Computed density of states near the Fermi level and net spin moment per atom of crystals of space group P3m1

The values of density of states near the Fermi level and net spin moment per atom below were calculated, not measured. They cover 6 crystals of space group P3m1 and were obtained with SCAN in VASP. These calculations start from structures already relaxed with PBE+D3(BJ). The mean atomic mass is not a result of the calculations. It follows from the formula.

| crystal | DOS within 0.2 eV of the Fermi level (states/eV per atom) | net moment per atom (μB) | mean atomic mass (u) |
|---|---|---|---|
| VWSe2S2 | 0.11 | 0.16 | 76 |
| ReWTeS3 | 0.31 | 0.09 | 99 |
| ReMoTeS3 | 0.35 | 0.09 | 84 |
| VSbS4 | 0.53 | 0.18 | 50 |
| TaReSe2S2 | 0.71 | 0.00 | 98 |
| TaReTeSe3 | 0.78 | 0.00 | 122 |

The 3 crystals that contain selenium have a mean net spin moment per atom of 0.05 μB. The others average 0.12 μB. Crystals with a larger net spin moment per atom mostly have a lower mean atomic mass. ReWTeS3 and TaReSe2S2 go against the tendency. The net spin moment per atom is larger for ReWTeS3, at 0.09 μB against 0.00 μB. Its mean atomic mass is still higher, at 99 u against 98 u.